Band gap, lattice parameter b and lattice parameter a of crystals of space group I2_12_12_1

The table below lists band gap, lattice parameter b and lattice parameter a for 6 crystals of space group I2_12_12_1, calculated with LDA in Quantum ESPRESSO 7.5.

```
crystal   band gap (eV)   b (Å)  a (Å)
MgGeSbAs            0.3  6.1996  6.033
CdAsP               0.5  7.4562  4.511
MgGeAsP             1.2  5.8557  5.756
CuBSeS              1.5  5.1369  4.929
AsNO                2.1  5.0782  4.784
PNO                 5.0  4.7528  4.406
```

In most cases, the crystal with the larger band gap has the smaller lattice parameter a. Compare CuBSeS with CdAsP: band gap 1.5 eV against 0.5 eV, so CuBSeS has the larger band gap. Its lattice parameter a, 4.929 Å, is still larger than the 4.511 Å of CdAsP. Of all entries, MgGeSbAs has the largest lattice parameter a, at 6.033 Å. PNO has the smallest, at 4.406 Å.